# Computed density and lattice parameter a across crystals of space group I4/mmm that contain tungsten

Using VASP with rSCAN, we obtained the density and lattice parameter a of 6 crystals of space group I4/mmm that contain tungsten, listed below. Mean atomic masses are taken from the chemical formulas rather than from the calculations.

| crystal | density (g/cm³) | a (Å) | mean atomic mass (u) |
|---|---|---|---|
| WSi2 | 9.9 | 3.2098 | 80 |
| Hf2W3N5 | 15.2 | 3.0928 | 98 |
| TiW2 | 14.6 | 3.1503 | 139 |
| NbW2 | 15.5 | 3.1973 | 154 |
| W2Mo | 16.4 | 3.1540 | 155 |
| TaW2 | 18.6 | 3.1899 | 183 |

We find no clear connection between the lattice parameter a and the density in this set. The lattice parameter a is largest for WSi2 (3.2098 Å) and smallest for Hf2W3N5 (3.0928 Å).